### Work function and density of states near the Fermi level of single layers

For 7 single layers, we calculated the work function and density of states near the Fermi level with optB88-vdW as implemented in CP2K 2026.2. The crystal structures had been relaxed beforehand with a different method, PBE+D3(BJ).

| crystal | work function (eV) | DOS within 0.2 eV of the Fermi level (states/eV per atom) |
|---|---|---|
| NbSnS4 | 6.09 | 0.46 |
| ZrTiPTe2 | 5.09 | 0.47 |
| Ta2PdSe5 | 5.19 | 0.22 |
| ZrTe2 | 4.99 | 0.32 |
| ZrHfTaS6 | 5.48 | 0.32 |
| Zr3TaSe8 | 5.29 | 0.32 |
| ReMoSe4 | 4.38 | 0.43 |

The density of states near the Fermi level is highest for ZrTiPTe2 and lowest for Ta2PdSe5. No consistent trend connects the density of states near the Fermi level with the work function in this table. A mean density of states near the Fermi level of 0.29 states/eV per atom is found for the 3 crystals that contain tantalum, while the other crystals average 0.42 states/eV per atom.